The table lists the density, formation energy and volume per atom of 9 crystals that contain rhenium, calculated with optB86b-vdW in VASP.

```
crystal     structure  density (g/cm³)  formation energy (eV/atom)  volume per atom (Å³)
ZrHfRe2Si2       Amm2           12.178                     -0.7765                15.870
Ni2ReSi       Heusler           11.431                      0.1067                12.045
ReGe2            C2/m           11.198                     -0.0092                16.385
ReAsF           P-6m2           10.443                     -0.1806                14.847
Re2TeSe3        P-3m1            9.605                      0.0006                21.233
ReWTe2S2         P3m1            8.962                     -0.2550                21.288
ReWS4           P-3m1            7.756                     -0.6930                17.780
ReMoP2I2       Pmc2_1            7.539                     -0.0522                21.950
ReMoSe2S2       P-6m2            7.466                     -0.5712                18.692
```

The highest density in the table belonged to ZrHfRe2Si2 (12.178 g/cm³), the lowest to ReMoSe2S2 (7.466 g/cm³). In general, the density was lower where the volume per atom was larger. Re2TeSe3 (volume per atom 21.233 Å³, density 9.605 g/cm³) and ReWS4 (volume per atom 17.780 Å³, density 7.756 g/cm³) did not fit: the crystal with the larger volume per atom had the higher density. Density is mean atomic mass divided by volume per atom. For Re2TeSe3 the larger volume per atom was outweighed by heavier atoms, 123 u on average compared with 83 u for ReWS4, so Re2TeSe3 was the denser of the two.